**Comparing minimum direct gaps across crystals of space group P-3m1**

For this part of the report we calculated the minimum direct gaps of 10 crystals of space group P-3m1 using PBE0@PBE in GPAW, and the results are collected in the table. All crystal structures come from an earlier relaxation with PBE. We did not need any calculation for the mean atomic mass, because it comes straight from the formula.

| crystal | minimum direct gap (eV) | mean atomic mass (u) |
|---|---|---|
| CsTlI2 | 4.501 | 147.8 |
| CsTlBr2 | 4.899 | 124.3 |
| SrMg2Bi2 | 1.624 | 110.8 |
| CaMg2Bi2 | 1.573 | 101.3 |
| Bi2O3 | 3.133 | 93.2 |
| Cs3BrCl2 | 6.699 | 91.6 |
| Nb2Pb4O9 | 4.512 | 77.2 |
| CaMg2Sb2 | 2.589 | 66.4 |
| CaMg2As2 | 2.879 | 47.7 |
| LaLuAl2O6 | 6.117 | 46.4 |

The minimum direct gap ranges from 1.573 eV for CaMg2Bi2 up to 6.699 eV for Cs3BrCl2. In this table we could not see any clear relation between the minimum direct gap and the mean atomic mass. In CaMg2As2 2.879 eV, CaMg2Sb2 2.589 eV, CaMg2Bi2 1.573 eV, only one element is replaced, each time by the one below it in the same group, and the minimum direct gap keeps falling. The 4 crystals that contain magnesium have a mean minimum direct gap of 2.166 eV, compared with 4.977 eV for the others. Although CsTlI2 and Nb2Pb4O9 are very close in minimum direct gap, at 4.501 eV and 4.512 eV, their mean atomic masses of 147.8 u and 77.2 u are far apart.